## Comparing Young's modulus and elastic constant C12 across crystals of two elements

For 18 crystals of two elements, we compute the Young's modulus and elastic constant C12 with PBEsol, using ABINIT, and collect the results in the table below.

\begin{tabular}{lrrr}
\hline
crystal & structure & Young's modulus (GPa) & C12 (GPa) \\
\hline
GeSe & rock salt & 120.0 & 5.82 \\
LiH & rock salt & 95.9 & 10.46 \\
ScF3 & ReO3 type & 112.4 & 18.29 \\
LaMg & CsCl type & 52.6 & 31.33 \\
HgTe & zinc blende & 38.3 & 37.43 \\
LiAl & Fd-3m & 84.8 & 38.54 \\
SiSn & P-6m2 & 89.8 & 40.33 \\
SiGe & P-6m2 & 137.0 & 45.31 \\
SiGe & zinc blende & 139.3 & 52.34 \\
Mg3P2 & P-3m1 & 77.9 & 54.79 \\
BAs & zinc blende & 296.2 & 71.86 \\
SiC & P-6m2 & 376.7 & 89.60 \\
HfN & rock salt & 431.3 & 110.56 \\
AlCo & CsCl type & 294.6 & 142.19 \\
AlN & zinc blende & 300.5 & 157.65 \\
VMo & CsCl type & 207.7 & 159.30 \\
AlRu & CsCl type & 297.7 & 159.38 \\
GaRu & CsCl type & 267.8 & 174.82 \\
\hline
\end{tabular}

The highest Young's modulus we find is that of HfN, 431.3 GPa, and the lowest Young's modulus is that of HgTe, 38.3 GPa. Crystals with a higher Young's modulus tend to have a higher elastic constant C12 as well. Compared with Mg3P2, GeSe goes against the trend. It has a higher Young's modulus, 120.0 GPa instead of 77.9 GPa, and still its elastic constant C12 of 5.82 GPa is lower than the 54.79 GPa of Mg3P2. BAs and AlRu have nearly the same Young's modulus (296.2 GPa and 297.7 GPa), but their elastic constants C12 differ clearly (71.86 GPa and 159.38 GPa).